The table below lists the Poisson's ratio, shear modulus and elastic constant C13 of 9 crystals of three elements, which we calculate with MACE-MPA-0 in MACE.

| crystal | structure | Poisson's ratio | shear modulus (GPa) | C13 (GPa) |
|---|---|---|---|---|
| LiTaO3 | R3c | 0.214 | 83.4 | 73 |
| Ca4SnAs | I4mm | 0.247 | 21.6 | 22 |
| Li6PbO5 | I4mm | 0.282 | 43.1 | 43 |
| LiAsO3 | R-3c | 0.287 | 15.9 | 4 |
| TiAlO3 | R3c | 0.319 | 81.2 | 119 |
| TaNbC | P3m1 | 0.322 | 105.0 | 167 |
| ScAsO4 | I4_1/a | 0.334 | 57.5 | 100 |
| Fe3Co2Pd | P-3m1 | 0.341 | 67.5 | 112 |
| CoCu3Sb2 | P4mm | 0.357 | 33.5 | 91 |

As a rule, where the shear modulus is higher, the elastic constant C13 is higher too. The tendency does not hold for LiTaO3 and ScAsO4. With 83.4 GPa against 57.5 GPa, LiTaO3 has the higher shear modulus, yet its elastic constant C13 (73 GPa) is lower than that of ScAsO4 (100 GPa). For elastic constant C13, the values run between 4 GPa for LiAsO3 and 167 GPa for TaNbC. A mean elastic constant C13 of 40 GPa holds for the 3 crystals that contain lithium, against 102 GPa for the remaining ones.